**Calculated density and formation energy for crystals that contain mercury**

Here are 12 crystals that contain mercury with their density and formation energy, calculated with PBEsol using VASP 6.6.1. Keep in mind that the mean atomic mass comes from the formula, not from the calculations.

| crystal | structure | density (g/cm³) | mean atomic mass (u) | formation energy (eV/atom) |
|---|---|---|---|---|
| Ca3Hg3As2P | P-62m | 7.3 | 100.3 | -0.65 |
| Hg2SnS3 | Immm | 8.1 | 102.7 | -0.22 |
| MgHgSi2O6 | R3 | 6.3 | 37.7 | -2.26 |
| Mg2HgTe2Se | I-4m2 | 5.2 | 97.2 | -0.70 |
| CuHg4As3 | P-6m2 | 10.2 | 136.3 | 0.24 |
| Hg2TeS | Pmn2_1 | 7.8 | 140.2 | -0.13 |
| MgCd2HgTe2S2 | Cm | 5.5 | 96.1 | -0.53 |
| TiHgB2O6 | R-3 | 5.9 | 36.6 | -2.24 |
| Hg2TeS | I-42d | 7.8 | 140.2 | -0.15 |
| SrHg2As2 | R-3m | 7.8 | 127.7 | -0.33 |
| BaHgS2 | R-3m | 4.4 | 100.5 | -1.10 |
| Hg7Se6S | Imm2 | 8.0 | 136.4 | -0.19 |

- On the whole, the mean atomic mass rises with the formation energy in this table.
- MgCd2HgTe2S2 and BaHgS2 go the other way. The formation energy is -0.53 eV/atom for MgCd2HgTe2S2 and -1.10 eV/atom for BaHgS2, so higher for MgCd2HgTe2S2, but the mean atomic mass of MgCd2HgTe2S2 is lower, 96.1 u against 100.5 u.
- Comparing CuHg4As3 with Hg2TeS (I-42d) also breaks the pattern. With 0.24 eV/atom, CuHg4As3 has the higher formation energy of the two (against -0.15 eV/atom for Hg2TeS (I-42d)), while its mean atomic mass of 136.3 u is lower than the 140.2 u of Hg2TeS (I-42d).
- The highest formation energy belongs to CuHg4As3 (0.24 eV/atom), while MgHgSi2O6 has the lowest (-2.26 eV/atom).